**Table of band gaps for crystals that contain nitrogen**

The table below lists the band gaps of 8 crystals that contain nitrogen, calculated with PBE+D3(BJ) in CP2K. The geometries were not optimized with the present method. They had been relaxed with LDA in advance. Mean atomic masses are also listed. They follow from the formula of each crystal rather than from the calculations.

| crystal | structure | mean atomic mass (u) | band gap (eV) |
|---|---|---|---|
| AlB3PN3 | Cm | 16.55 | 0.00 |
| RbKH4N2 | Pm | 19.58 | 2.35 |
| AlN | zinc blende | 20.49 | 3.33 |
| Al2GaN3 | P6_3mc | 27.62 | 3.35 |
| ZnSiN2 | Pna2_1 | 30.37 | 3.67 |
| ZnSiN2 | R3m | 30.37 | 0.81 |
| GaB2AsN2 | Cm | 32.38 | 0.24 |
| Al2GaInN4 | P-42m | 36.82 | 2.07 |

The band gap and the mean atomic mass do not appear to be related in any systematic way for these crystals. Among the entries, ZnSiN2 (Pna2_1) has the largest band gap, at 3.67 eV, and AlB3PN3 has the smallest band gap, at 0.00 eV. It is usual for PBE+D3(BJ) to give band gaps below those found by measurement.